# Crystals of space group P-31m: lattice parameter a and formation energy

Here we turn to 7 crystals of space group P-31m. Their lattice parameter a and formation energy, as calculated with rev-vdW-DF2 in Quantum ESPRESSO, are listed in the table that follows.

```json
[
  {"crystal": "SnCl3", "a (Å)": 6.5919, "formation energy (eV/atom)": -0.993},
  {"crystal": "SiBiTe3", "a (Å)": 7.3235, "formation energy (eV/atom)": -0.176},
  {"crystal": "InSiTe3", "a (Å)": 7.1177, "formation energy (eV/atom)": -0.187},
  {"crystal": "HfCl3", "a (Å)": 6.0186, "formation energy (eV/atom)": -1.818},
  {"crystal": "InGeTe3", "a (Å)": 7.1908, "formation energy (eV/atom)": -0.162},
  {"crystal": "GeSn2Se6", "a (Å)": 6.5613, "formation energy (eV/atom)": -0.250},
  {"crystal": "GeBiTe3", "a (Å)": 7.3928, "formation energy (eV/atom)": -0.151}
]
```

In the table, GeBiTe3 has the largest lattice parameter a and HfCl3 the smallest, with values of 7.3928 Å and 6.0186 Å respectively. In most cases, a crystal with a larger lattice parameter a also has a higher formation energy, though this should be read as a tendency rather than a strict rule. SnCl3 is one case that doesn't fit. Its lattice parameter a of 6.5919 Å is larger than the 6.5613 Å of GeSn2Se6. Its formation energy of -0.993 eV/atom is lower than the -0.250 eV/atom of GeSn2Se6. For the 4 crystals that contain tellurium, the mean lattice parameter a is 7.2562 Å, and for all the others it is 6.3906 Å.